Each of the 8 crystals that contain palladium in the table has its Fermi velocity and Young's modulus listed, as calculated with PBE in VASP 6.6.1.

```
crystal     structure  mean Fermi velocity (×10⁵ m/s)  Young's modulus (GPa)
NiPd            P-3m1                           1.962                    138
Ni2Pd          I4/mmm                           2.518                    190
CoPdSi   half-Heusler                           4.302                    159
ScInPd2       Heusler                           6.373                    104
PdSi        NiAs type                           6.969                     79
LiPd2Sn       Heusler                           8.523                     64
PdS         rock salt                           8.631                     88
AlInPd   half-Heusler                          11.213                     65
```

Ni2Pd tops the table in Young's modulus with 190 GPa, while LiPd2Sn comes last with 64 GPa. The Fermi velocity and the Young's modulus tend to move in opposite directions: a higher Fermi velocity usually comes with a lower Young's modulus. Ni2Pd and NiPd go against this. The Fermi velocity is 2.518 ×10⁵ m/s for Ni2Pd and 1.962 ×10⁵ m/s for NiPd, while the Young's modulus is 190 GPa for Ni2Pd and 138 GPa for NiPd, so Ni2Pd has the higher Young's modulus despite its higher Fermi velocity.